# Density and Young's modulus of crystals that contain antimony

The following 7 crystals that contain antimony are listed with their density and Young's modulus, as calculated in CP2K with LDA.

```
crystal              density (g/cm³)  Young's modulus (GPa)
Bi2Sb2Te5Se (Pm)               7.291                     61
GeBi2Sb2Te7 (P-3m1)            7.260                     72
SbAsTe2Se (R3m)                6.438                     66
In4SbAs2P (P-42m)              5.570                     69
AlGaIn2Sb4 (R3m)               5.467                     66
AlGaSbAs (Pmm2)                4.851                     94
Al2GaSb3 (P3m1)                4.801                     83
```

Young's modulus and density tend to move in opposite directions: where Young's modulus is higher, density is mostly lower. The tendency does not hold for GeBi2Sb2Te7 and AlGaIn2Sb4. Although the Young's modulus of GeBi2Sb2Te7 (72 GPa) is higher than that of AlGaIn2Sb4 (66 GPa), its density (7.260 g/cm³) is higher than that of AlGaIn2Sb4 (5.467 g/cm³). Crystals that contain gallium (3 of them) average 81 GPa in Young's modulus. The remaining crystals average 67 GPa.